Mean nearest-neighbour distance and density of crystals of three elements

Below are mean nearest-neighbour distance and density of 17 crystals of three elements. We calculated them with VASP 6.6.1 at the PBE level.

| crystal | structure | mean nearest-neighbour distance (Å) | density (g/cm³) |
|---|---|---|---|
| Li2CS3 | C2/m | 1.99 | 1.72 |
| Mg14ZnGa | Amm2 | 3.05 | 2.26 |
| Al5GaP6 | Pmm2 | 2.38 | 2.59 |
| YMg3Si2 | P6/mmm | 2.82 | 2.91 |
| Si5Ge3Sn2 | R3m | 2.45 | 4.08 |
| EuAl9Co2 | P6/mmm | 2.51 | 4.08 |
| CsTlI3 | Fm-3m | 3.38 | 4.79 |
| Mg5Zn3Se8 | R3m | 2.73 | 4.79 |
| B2SbP | P-4m2 | 2.08 | 4.89 |
| LiMoN2 | R3m | 2.09 | 5.58 |
| ZnCdSi | P-6m2 | 2.62 | 5.83 |
| Mg3ScAg4 | P4/mmm | 2.91 | 6.00 |
| PbSnS2 | P4/mmm | 2.96 | 6.20 |
| HfTiSi2 | R-3m | 2.59 | 6.60 |
| VTlO3 | R3m | 1.92 | 7.10 |
| Au2Ge2Se5 | P-3m1 | 2.74 | 7.99 |
| Pd3Bi2Se2 | C2/m | 2.59 | 9.34 |

Of all entries, CsTlI3 has the largest mean nearest-neighbour distance, 3.38 Å. VTlO3 has the smallest one, 1.92 Å. The density does not follow the mean nearest-neighbour distance in any obvious way. The mean nearest-neighbour distance of ZnCdSi (2.62 Å) is close to that of Pd3Bi2Se2 (2.59 Å). The density, however, is 5.83 g/cm³ for ZnCdSi and 9.34 g/cm³ for Pd3Bi2Se2.